Below are maximum gap near the Fermi level and maximum atomic spin moment of 9 arsenic-doped crystals. All values come from r2SCAN calculations run in VASP.

```
crystal    crystal structure                      defect  max. gap near the Fermi level (eV)  max. spin moment of an atom (μB)
Mg2SiO4               spinel  As-doped, cell of 28 atoms                                 1.2                             0.398
GaInO3              P6_3/mmc  As-doped, cell of 30 atoms                                 0.5                             0.320
Mg2Zn3S5                 R3m  As-doped, cell of 30 atoms                                 1.4                             0.344
Al2Se3                    R3  As-doped, cell of 40 atoms                                 1.7                             0.075
Li8TeS3                Pm-3m  As-doped, cell of 48 atoms                                 2.6                             0.296
ZnAg2SnS4             Pmn2_1  As-doped, cell of 32 atoms                                 0.5                             0.252
RbLaS2                  R-3m  As-doped, cell of 28 atoms                                 1.6                             0.339
MgCdSeS                 Pmm2  As-doped, cell of 32 atoms                                 1.1                             0.317
SrTiO3                I4/mcm  As-doped, cell of 40 atoms                                 0.7                             0.367
```

Mean maximum gap near the Fermi level: 0.8 eV for the 3 crystals that contain oxygen, 1.5 eV for the rest. Across these entries the maximum atomic spin moment and the maximum gap near the Fermi level vary without a clear pattern between them.